Shortest interatomic distance and band gap of crystals with the rock-salt structure

Below are 11 crystals with the rock-salt structure. The shortest interatomic distance and band gap shown for them are PBE results from the unnamed code.

```
crystal  shortest distance (Å)  band gap (eV)
LiI                       3.01            4.2
CaO                       2.42            3.7
BaS                       3.21            2.2
BaO                       2.79            2.1
PbTe                      3.29            0.8
BAs                       2.31            0.0
FeO                       2.16            0.0
MnO                       2.22            0.0
CdO                       2.38            0.0
TiC                       2.17            0.0
YSi                       2.91            0.0
```

In the table, PbTe has the largest shortest interatomic distance. That value is 3.29 Å. At the other end sits FeO, with 2.16 Å. The band gap and the shortest interatomic distance tend to move together. A larger band gap usually comes with a larger shortest interatomic distance. There can be exceptions.

CaO and PbTe break the pattern. The band gap of CaO is larger: 3.7 eV against 0.8 eV. But its shortest interatomic distance is smaller: 2.42 Å against 3.29 Å. Group the crystals. The 5 that contain oxygen have a mean shortest interatomic distance of 2.39 Å. The remaining ones have a mean of 2.82 Å.